### Gap between filled and empty levels and maximum atomic spin moment of point defects in crystals that contain tellurium

Calculations with PBE, run in GPAW, gave the gap between filled and empty levels and maximum atomic spin moment of 9 point defects in crystals that contain tellurium, which are listed in the table. All structures used here had first been relaxed with PBEsol.

```
crystal     crystal structure                                              defect  gap between filled and empty levels (eV)  max. spin moment of an atom (μB)
Y2TeO6                    R-3                    H interstitial, cell of 37 atoms                                      0.25                             0.218
TiRuTe           half-Heusler                 Ru-on-Te antisite, cell of 24 atoms                                      0.06                             0.806
ScTeCl                      –                                     14.3% Si, sheet                                      0.66                             0.209
Zn3CdTe4                 P3m1          Zn vacancy (site 2 of 3), cell of 31 atoms                                      0.00                             0.000
MgCdTe2                   R3m  14.3% V, +0.75% biaxial strain in the (0001) plane                                      0.16                             2.378
Be4TeO7                 F-43m                        Te vacancy, cell of 47 atoms                                      0.20                             0.505
Ga2TeSO                  Imm2                          As-doped, cell of 30 atoms                                      0.41                             0.286
BaSrMgTeO6              F-43m                                             16.7% N                                      0.00                             0.278
MgMnTe2                  P3m1          Te vacancy (site 6 of 6), cell of 35 atoms                                      0.19                             4.307
```

The values did not reveal any clear link between the maximum atomic spin moment and the gap between filled and empty levels.